# Volume per atom and minimum optical phonon frequency in crystals that contain oxygen

Below are 14 crystals that contain oxygen. For each, the table gives volume per atom and minimum optical phonon frequency, calculated with CHGNet 0.3.0 in the chgnet package.

| crystal | structure | volume per atom (Å³) | min. optical phonon at Γ (cm⁻¹) |
|---|---|---|---|
| CuGeO3 | R-3 | 10.20 | 114.02 |
| TiCrO4 | Pmn2_1 | 11.37 | −257.67 |
| SrFeCO2 | P4/mmm | 12.11 | −730.28 |
| MgCdW2O8 | P2 | 12.42 | 71.18 |
| BaSrTi2O6 | Fm-3m | 12.70 | −176.88 |
| Ba2VNiO6 | P4/mmm | 13.03 | −264.61 |
| La2NiSnO6 | P4/mmm | 13.04 | −124.41 |
| SrCaZrVO6 | Pmmm | 13.13 | −190.10 |
| GaInCdO4 | R3m | 13.35 | 61.63 |
| LaZr2CuO6 | P4/mmm | 14.23 | −137.80 |
| ZrWO4 | P2/c | 14.43 | 73.27 |
| MgGeO2 | P3m1 | 14.91 | −166.22 |
| BaSrMgO3 | Imm2 | 16.89 | −111.74 |
| Cd3WPb3Sb2O14 | P321 | 17.30 | −50.96 |

In this table, volume per atom and minimum optical phonon frequency show no clear relation. At the top of the range is CuGeO3, with the highest minimum optical phonon frequency: 114.02 cm⁻¹. At the bottom is SrFeCO2, with −730.28 cm⁻¹. A minus sign marks an imaginary phonon frequency in this table. Such a mode shows that the structure is not stable in this form.